# A table of band gaps for crystals of space group Pmm2

The following table collects band gaps for 7 crystals of space group Pmm2. These are calculated values, obtained with HSEsol using VASP. The crystal structures were relaxed beforehand with rev-vdW-DF2, a different method from the one used for these values. Unlike the other columns, the mean atomic mass does not come from the calculations but from the formula of each crystal.

| crystal | mean atomic mass (u) | band gap (eV) |
|---|---|---|
| CrGaS2Cl2 | 42.79 | 1.359 |
| Cr4Se3Cl4O | 50.22 | 0.000 |
| Cr4Te3Cl4O | 62.38 | 0.000 |
| NbPb2BiO6 | 81.23 | 2.175 |
| NbReW2Se8 | 106.55 | 1.178 |
| NbReW2Te8 | 138.97 | 0.961 |
| Pb4TeSe2S | 143.30 | 0.518 |

If we take the 3 crystals that contain niobium, their mean band gap is 1.438 eV. For the remaining crystals it is 0.469 eV. No clear connection between the mean atomic mass and the band gap can be seen among the crystals listed.